Table: mean nearest-neighbour distance and band gap for crystals that contain aluminium

Here we collect 10 crystals that contain aluminium and their mean nearest-neighbour distance and band gap. Every value was calculated with PBE, using Quantum ESPRESSO 7.5.

```
crystal      structure  mean nearest-neighbour distance (Å)  band gap (eV)
TiNbAlRu         F-43m                               2.7432           0.00
LiAlAg2          Pm-3m                               2.7359           0.00
AlW             P4/mmm                               2.7190           0.00
AlPd         CsCl type                               2.6654           0.00
Al2Cu     antifluorite                               2.5018           0.00
Ga3AlAs4         P-43m                               2.4830           0.53
Al5GaAs6          Pmm2                               2.4824           1.40
Y2AlN3           P-3m1                               2.3033           0.52
Al2S3               Cc                               2.2382           2.80
VAlC2              R3m                               1.9036           0.83
```

There is a rough trend that the band gap is smaller where the mean nearest-neighbour distance is larger. Ga3AlAs4 and Y2AlN3 do not follow this. The mean nearest-neighbour distance of Ga3AlAs4 is larger (2.4830 Å versus 2.3033 Å), but its band gap of 0.53 eV is larger than the 0.52 eV of Y2AlN3. Al2Cu and Al5GaAs6 have nearly the same mean nearest-neighbour distance (2.5018 Å and 2.4824 Å), but clearly different band gaps (0.00 eV and 1.40 eV).